Mean nearest-neighbour distance and ionisation energy across films with (010) faces

The mean nearest-neighbour distance and ionisation energy of 9 films with (010) faces were calculated with PBE in the unnamed plane-wave code and are gathered in the table that follows.

| crystal | crystal structure | film | mean nearest-neighbour distance (Å) | ionisation energy (eV) |
|---|---|---|---|---|
| Ge2SnTe2S(010) | Cm | 8.4 Å | 2.6619 | 4.746 |
| SiGe2Pb(010) | Cm | 4.2 Å | 2.4875 | 4.586 |
| Al3InSb2P2(010) | Cm | 4.2 Å | 2.4279 | 5.392 |
| Ga2In3As2P3(010) | Cm | 4.1 Å | 2.4126 | 5.333 |
| In4As2PN(010) | Cm | 8.3 Å | 2.3766 | 5.119 |
| AlGa2P3(010) | – | 12 Å, P at the surface | 2.3607 | 5.508 |
| BaAu2PbO4(010) | C2/m | 3.8 Å | 2.0859 | 5.417 |
| Ta2O5(010) | Pmmn | 13.1 Å | 1.9159 | 5.607 |
| TaVO5(010) | P2_1/m | 9.3 Å | 1.7820 | 6.441 |

There is a broad tendency for the ionisation energy to move opposite to the mean nearest-neighbour distance, so that a larger mean nearest-neighbour distance mostly comes with a lower ionisation energy. Not every pair follows it, however. For Al3InSb2P2(010) the mean nearest-neighbour distance is 2.4279 Å and for In4As2PN(010) it is 2.3766 Å, so Al3InSb2P2(010) has the larger mean nearest-neighbour distance, but its ionisation energy of 5.392 eV is higher than the 5.119 eV found for In4As2PN(010).